# A comparison of Poisson's ratio and elastic constant C11 among crystals that contain indium

Here we give the Poisson's ratio and elastic constant C11 for 7 crystals that contain indium. These are calculated values, obtained with PET-OMat-S in UPET.

| crystal | structure | Poisson's ratio | C11 (GPa) |
|---|---|---|---|
| Ga3In4Sb7 | R3m | 0.277 | 67.43 |
| InAg2Au | P4/mmm | 0.411 | 97.82 |
| InB3P4 | P-4m2 | 0.258 | 205.71 |
| InNiAuSn | P3m1 | 0.349 | 111.50 |
| In2Pd9Sn | P-3m1 | 0.369 | 211.92 |
| InNiSn | half-Heusler | 0.307 | 130.93 |
| NaGdInHg | P4/nmm | 0.290 | 66.84 |

No clear relation between elastic constant C11 and Poisson's ratio shows up in this table. At the two ends of the Poisson's ratio range stand InAg2Au, at the top with 0.411, and InB3P4, at the bottom with 0.258.